Point defects in crystals that contain antimony and their defect formation energy and maximum gap near the Fermi level

We calculated the defect formation energy and maximum gap near the Fermi level of 11 point defects in crystals that contain antimony with PBE, using VASP, and the results are listed below.

| crystal | crystal structure | defect | defect formation energy (eV) | max. gap near the Fermi level (eV) |
|---|---|---|---|---|
| Ba2AlSbO6 | P4/mmm | O vacancy (next to 1 Al and 1 Sb), cell of 29 atoms | 2.54 | 1.20 |
| LaBeSbO | P4/nmm | Be interstitial, cell of 33 atoms | 1.89 | 0.49 |
| GeSb2Te2Se2 | – | Se vacancy (6-fold site), sheet, cell of 27 atoms | 1.57 | 0.26 |
| InBi2SbTe3Se3 | – | In-on-Te antisite (next to 2 Bi, 2 In and 2 Sb), sheet, cell of 20 atoms | 1.51 | 0.34 |
| PbSb2O6 | P-31m | O vacancy, cell of 26 atoms | 3.24 | 1.30 |
| NaSbO3 | Fd-3m | Sb interstitial, cell of 41 atoms | 2.73 | 1.55 |
| InNi2SbO6 | R3 | Sb-on-In antisite, cell of 40 atoms | 1.44 | 0.54 |
| Al4Sb2AsP | R3m | As-on-P antisite, cell of 32 atoms | 0.07 | 0.44 |
| Mg3SbAs | Pmm2 | Mg interstitial, cell of 31 atoms | 0.65 | 0.28 |
| AlGaSbP | Pmm2 | Ga-on-Al antisite, cell of 32 atoms | 0.21 | 0.23 |
| SbP | – | Sb vacancy, sheet, cell of 31 atoms | 0.77 | 0.22 |

If you compare pairs of crystals, the one with the higher defect formation energy mostly also has the larger maximum gap near the Fermi level. Compare the Se vacancy in GeSb2Te2Se2 with the As-on-P antisite in Al4Sb2AsP: the Se vacancy in GeSb2Te2Se2 has a higher defect formation energy (1.57 eV versus 0.07 eV), and still its maximum gap near the Fermi level of 0.26 eV is smaller than the 0.44 eV of the As-on-P antisite in Al4Sb2AsP. Averaged over the 5 crystals that contain oxygen, the maximum gap near the Fermi level is 1.02 eV, compared with 0.30 eV for the rest.